Calculated band gap and ionisation energy of films that contain oxygen

Here are 9 films that contain oxygen, each with its band gap and ionisation energy as calculated using r2SCAN in VASP 6.6.1. The structures used here come from an earlier relaxation with PBE, a different method from the one used for the values.

| crystal | crystal structure | film | band gap (eV) | ionisation energy (eV) |
|---|---|---|---|---|
| ZrTiO4(001) | P2/c | 10.3 Å | 2.72 | 6.47 |
| NbVO5(100) | Pmn2_1 | 5.6 Å | 2.44 | 7.58 |
| ZrO2(100) | P4_2/nmc | 5.4 Å | 3.10 | 5.20 |
| Li2ZrO3(010) | C2/c | 4.5 Å | 2.20 | 4.93 |
| Ba2Sr3O5(001) | – | 13 Å, Ba at the surface | 1.62 | 2.32 |
| MgO(110) | rock salt | 6.0 Å | 2.51 | 4.95 |
| HfO2(010) | P2_1/c | 5.2 Å | 2.41 | 4.06 |
| LiAlO2(11-20) | R-3m | 7.1 Å | 3.90 | 5.96 |
| NaAgO(110) | half-Heusler | 4.0 Å | 1.04 | 4.92 |

Of all the crystals here, LiAlO2(11-20) has the largest band gap, at 3.90 eV, and NaAgO(110) the smallest band gap, at 1.04 eV. On the whole, crystals with a larger band gap also have a higher ionisation energy, though the rule is not strict.

The comparison of ZrO2(100) with NbVO5(100) goes against the trend. With 3.10 eV to 2.44 eV, ZrO2(100) has the larger band gap, but with 5.20 eV to 7.58 eV, its ionisation energy is the lower of the two. NbVO5(100) (2.44 eV) and HfO2(010) (2.41 eV) are a near match in band gap. In ionisation energy, however, they stand well apart, at 7.58 eV and 4.06 eV.